# Density, volume per atom and formation energy of crystals of space group P-6

Calculations with r2SCAN in VASP gave density, volume per atom and formation energy for 15 crystals of space group P-6, as tabulated below. The mean atomic mass is not a calculated result. It follows from the formula.

\begin{tabular}{lrrrr}
\hline
crystal & density (g/cm³) & mean atomic mass (u) & volume per atom (Å³) & formation energy (eV/atom) \\
\hline
La2Br3Cl3 & 4.46 & 78 & 29.045 & -2.6163 \\
Ta2NbN3 & 12.02 & 83 & 11.443 & -1.3791 \\
TaVN2 & 10.46 & 65 & 10.314 & -1.2309 \\
Ti3Co3Si2Ge & 6.40 & 50 & 12.958 & -0.6859 \\
Ti2Co2SiGe & 6.64 & 52 & 13.094 & -0.6567 \\
Zr6FeTeS & 7.14 & 85 & 19.720 & -0.6539 \\
Pd6Si2Ge & 9.78 & 85 & 14.473 & -0.6483 \\
Pd4SiGe & 9.99 & 88 & 14.587 & -0.6233 \\
TaNb5P6 & 6.38 & 69 & 18.029 & -0.5586 \\
Ga2Pt6Ge & 16.54 & 154 & 15.424 & -0.4477 \\
Pt6SiSn2 & 15.74 & 160 & 16.830 & -0.4209 \\
Mn3Fe3SbP2 & 7.47 & 57 & 12.746 & -0.3145 \\
InPd6BBi & 11.31 & 108 & 15.873 & -0.2898 \\
Na3Al3Ga2N6 & 3.65 & 27 & 12.136 & -0.2673 \\
Mn3Fe3Sb2P & 7.65 & 67 & 14.642 & -0.0728 \\
\hline
\end{tabular}

At the top of the density range is Ga2Pt6Ge with 16.54 g/cm³. At the bottom is Na3Al3Ga2N6 with 3.65 g/cm³. In most pairs of crystals, the one with the higher density also has the higher mean atomic mass. Compare TaVN2 and Zr6FeTeS: TaVN2 has the higher density (10.46 g/cm³, 7.14 g/cm³), yet its mean atomic mass of 65 u is lower than that of Zr6FeTeS, 85 u. Zr6FeTeS has the heavier atoms, yet it is less dense than TaVN2. The reason is the volume per atom: 19.720 Å³ for Zr6FeTeS against 10.314 Å³ for TaVN2. Mn3Fe3SbP2 and La2Br3Cl3 also break the tendency. Mn3Fe3SbP2 has the higher density of the two, 7.47 g/cm³ against 4.46 g/cm³, but its mean atomic mass of 57 u is lower than the 78 u of La2Br3Cl3. Although the atoms of La2Br3Cl3 are heavier than those of Mn3Fe3SbP2, La2Br3Cl3 is the less dense crystal. Its atoms take up more room, 29.045 Å³ against 12.746 Å³ per atom, and this outweighs the higher mass. Calculations like these say nothing about whether every crystal here can be made, and some are known only on paper.